Below are formation energies for 19 crystals that contain silver. They come from calculations with PET-OMat-S, carried out in UPET. The mean atomic mass needs no calculation, since it follows from the formula of each crystal.

| crystal | formation energy (eV/atom) | mean atomic mass (u) |
|---|---|---|
| TlAgSe (Pnma) | -0.254 | 130.4 |
| AgSbTe2 (R3m) | 0.011 | 121.2 |
| In2AgSn2Sb (P-6m2) | 0.065 | 116.1 |
| In3Ag5 (P-3m1) | 0.041 | 110.5 |
| InAg6Sn (Fm-3m) | -0.023 | 110.1 |
| CuAg5Sn2 (Pmm2) | 0.013 | 105.0 |
| Cs2Ag2IBr5 (Fmm2) | -1.028 | 100.8 |
| AgBiS2 (R-3m) | -0.225 | 95.2 |
| Ni4AgSn2Sb (I4/mmm) | 0.170 | 87.7 |
| Mn2CoAgSb2 (R3m) | 0.049 | 86.7 |
| SrNiAgAs2 (I-4m2) | -0.464 | 80.8 |
| AgHgAsS3 (Cc) | -0.123 | 79.9 |
| GaNi2Cu2Ag3 (Pmmm) | 0.042 | 79.7 |
| Co3CuAg2 (P3m1) | 0.261 | 76.0 |
| Cs2AgSbCl6 (Fm-3m) | -1.469 | 70.8 |
| LiAg3Cl4 (P-43m) | -0.938 | 59.0 |
| Al4Ni2AgRu (P4/mmm) | -0.473 | 54.3 |
| TiAl2Ag (I-4m2) | -0.172 | 52.4 |
| LiAg2BN2 (I4/mmm) | 0.144 | 43.6 |

The highest formation energy in the table belongs to Co3CuAg2 (0.261 eV/atom), the lowest to Cs2AgSbCl6 (-1.469 eV/atom). Across these crystals, the mean atomic mass does not follow the formation energy in any obvious way.